The following table gives the Poisson's ratio and lattice parameter b of 12 crystals of space group P-1. Every value in it was calculated with PET-MAD-S 1.6 in UPET.

| crystal | Poisson's ratio | b (Å) |
|---|---|---|
| RbKAs2F12 | 0.26 | 4.9009 |
| KTlAs2F12 | 0.28 | 4.9075 |
| AlCuPt2F12 | 0.23 | 5.3367 |
| HfWSiGeO8 | 0.26 | 5.4088 |
| V2GaInO8 | 0.30 | 5.6042 |
| Hf2NbVN4 | 0.27 | 6.2217 |
| VCdBiO6 | 0.30 | 6.9390 |
| LuTa4AgO12 | 0.30 | 6.9825 |
| VCdAsO6 | 0.17 | 7.0885 |
| LuNb4AgO12 | 0.34 | 7.2673 |
| Zr3HfSi8 | 0.20 | 7.3220 |
| Sn2Sb2Te5 | 0.20 | 7.7121 |

If we sort the table by Poisson's ratio, VCdAsO6 comes at one end with 0.17 and LuNb4AgO12 at the other with 0.34. Here Poisson's ratio and lattice parameter b do not follow each other in any obvious way.